Calculations with mBJ in VASP supply the band gaps of the 11 crystals that contain oxygen gathered in the following table. Before these calculations, the structures were relaxed with another method, LDA. The mean atomic mass in the table is not a result of the calculations but follows from the formula.

| crystal | mean atomic mass (u) | band gap (eV) |
|---|---|---|
| HfTiMoO6 (P3m1) | 46 | 1.61 |
| AlAgO2 (R-3m) | 42 | 2.45 |
| Mg4CdHgO6 (P2/m) | 42 | 2.50 |
| ZrTiPb2O6 (Amm2) | 65 | 2.91 |
| Zn2AlGa2InO8 (Pm) | 39 | 3.24 |
| Zr2TiSiO8 (Pmm2) | 32 | 3.26 |
| LuScO3 (P3m1) | 54 | 5.10 |
| KScO2 (R-3m) | 29 | 5.31 |
| GeO2 (P3_121) | 35 | 5.84 |
| ZrHfSi2O8 (I-4m2) | 38 | 6.02 |
| Al2O3 (R-3c) | 20 | 8.14 |

A higher mean atomic mass is, for the most part, accompanied by a smaller band gap. One exception is LuScO3: its mean atomic mass is higher than that of AlAgO2 (54 u against 42 u), yet its band gap, 5.10 eV, is larger than that of AlAgO2, 2.45 eV. For the 3 crystals that contain titanium, the band gap averages 2.59 eV, whereas the other crystals average 4.83 eV.